The band gap, ionisation energy and electron affinity of 16 films with (001) faces were obtained from r2SCAN calculations run in VASP, and the results are tabulated here. Structural relaxation had been done beforehand with PBE.

```
crystal       crystal structure                    film  band gap (eV)  ionisation energy (eV)  electron affinity (eV)
ScNbO4(001)              I4_1/a                  10.6 Å           3.65                   7.934                   4.284
YNbO4(001)                 P2/c                  10.6 Å           3.81                   7.499                   3.692
LaNbO4(001)              I4_1/a                   8.8 Å           4.28                   7.194                   2.915
TaAlO4(001)                C2/m                  12.4 Å           4.32                   7.161                   2.837
RbBH4(001)                F-43m                   7.0 Å           6.36                   6.880                   0.524
TiO2(001)                     –   7 Å, O at the surface           1.87                   6.513                   4.644
ZrTiO4(001)                P2/c                  10.3 Å           2.72                   6.471                   3.754
KF(001)               rock salt                  16.3 Å           6.00                   6.339                   0.343
Li2CO3(001)                C2/c                   5.8 Å           5.72                   6.324                   0.607
HfO2(001)              I4_1/amd                   5.3 Å           4.31                   6.123                   1.814
Ag2CO3(001)              P2_1/m                   5.0 Å           1.81                   6.013                   4.205
TiWO4(001)               P2_1/c                   5.0 Å           0.57                   4.994                   4.426
PtSb2(001)                 Pa-3                   6.5 Å           0.22                   4.786                   4.562
PbSe(001)             rock salt                   9.3 Å           1.07                   4.672                   3.603
Ba2TiO4(001)             I4/mmm                  20.2 Å           2.17                   3.315                   1.146
HfSi2O6(001)                  –  8 Å, Hf at the surface           1.46                   2.705                   1.249
```

In most cases, a larger electron affinity went with a smaller band gap. One counterexample was ScNbO4(001), whose electron affinity of 4.284 eV was larger than that of HfSi2O6(001), at 1.249 eV. Its band gap, 3.65 eV, was nevertheless larger than the 1.46 eV found for HfSi2O6(001). The largest band gap in the table, 6.36 eV, was found for RbBH4(001). The smallest, 0.22 eV, was found for PtSb2(001). Splitting the table into the 4 crystals that contain titanium and the rest gave mean band gaps of 1.83 eV and 3.58 eV.